Crystals that contain fluorine, with calculated band gap and elastic constant C44

For 7 crystals that contain fluorine we calculated the band gap and elastic constant C44 with PBEsol+D3(BJ), using SIESTA, and collected the results in the table below. The column with the mean atomic mass was not calculated. It is simply worked out from the chemical formula.

```
crystal         structure  band gap (eV)  mean atomic mass (u)  C44 (GPa)
RbLaF4               R-3m            6.5                    50      23.17
NaCdF3   cubic perovskite            2.6                    38       6.09
LaAgF4               R-3m            2.4                    54      16.22
HgF2             fluorite            1.1                    80      10.51
CaF2             fluorite            7.4                    26      37.18
SrF2             fluorite            7.1                    42      35.86
MgF2             fluorite            6.3                    21       6.58
```

As a rule, the band gap is larger where the elastic constant C44 is higher. This is a tendency, not a strict law. Compare LaAgF4 with MgF2. Although LaAgF4 has the higher elastic constant C44 (16.22 GPa, against 6.58 GPa), its band gap of 2.4 eV is smaller than the 6.3 eV of MgF2.

The band gaps here were computed with PBEsol+D3(BJ), which usually gives smaller values than measurement.